The table lists the ionisation energy, minimum direct gap and electron affinity of 9 films with (001) faces, all calculated with LDA in GPAW 26.7.0. Before these calculations, all structures were relaxed with a different method, r2SCAN.

```
crystal	crystal structure	film	ionisation energy (eV)	minimum direct gap (eV)	electron affinity (eV)
Cs2Se(001)	Pnma	21.4 Å	3.088	1.6	1.557
TiO2(001)	Pbcn	7.3 Å	6.975	2.1	4.872
CdCl2(001)	Pnnm	9.7 Å	7.549	2.2	5.358
HfSnO4(001)	P2_1/c	5.3 Å	7.141	2.3	4.810
SiO2(001)	rutile	4.0 Å	7.214	2.4	5.106
Ta2O5(001)	C2/c	13.4 Å	8.674	2.8	5.963
ZrGeO4(001)	I4_1/a	10.5 Å	7.812	3.7	4.172
BaWO4(001)	I4_1/a	12.5 Å	7.118	4.3	2.813
CaCl2(001)	Pnnm	10.3 Å	6.946	4.9	2.152
```

No clear connection between the ionisation energy and the minimum direct gap appears among these crystals.